Computed shear modulus and mean nearest-neighbour distance of crystals that contain gallium

The table below lists shear modulus and mean nearest-neighbour distance for 9 crystals that contain gallium. These are calculated values, obtained with GFN1-xTB using tblite. Unlike the other columns, the mean atomic mass does not depend on the calculations. It is given by the formula.

| crystal | shear modulus (GPa) | mean nearest-neighbour distance (Å) | mean atomic mass (u) |
|---|---|---|---|
| Al3GaInBP6 (Cm) | 33.2 | 2.2941 | 38.5 |
| Al5GaAs3P3 (Cm) | 33.4 | 2.3911 | 43.5 |
| Al2GaBAs4 (P-42m) | 35.0 | 2.2565 | 54.3 |
| Ga5AsP4 (Imm2) | 37.4 | 2.4443 | 54.7 |
| AlGa2In2P5 (C222) | 32.8 | 2.4393 | 55.1 |
| Al2Ga4As5P (Cm) | 30.2 | 2.4337 | 61.5 |
| Ga5As4N (Imm2) | 32.6 | 2.3226 | 66.2 |
| AlGa6InAs6P2 (Cm) | 28.0 | 2.4431 | 67.0 |
| AlGa5As6 (R3) | 29.4 | 2.4645 | 68.8 |

In most cases, a crystal whose mean atomic mass is higher has a shear modulus that is lower. The trend does not hold everywhere. Ga5AsP4 has a higher mean atomic mass than Al3GaInBP6 (54.7 u vs. 38.5 u), and still its shear modulus (37.4 GPa) is higher than that of Al3GaInBP6 (33.2 GPa). The shear modulus is highest for Ga5AsP4, with 37.4 GPa, and lowest for AlGa6InAs6P2, with 28.0 GPa.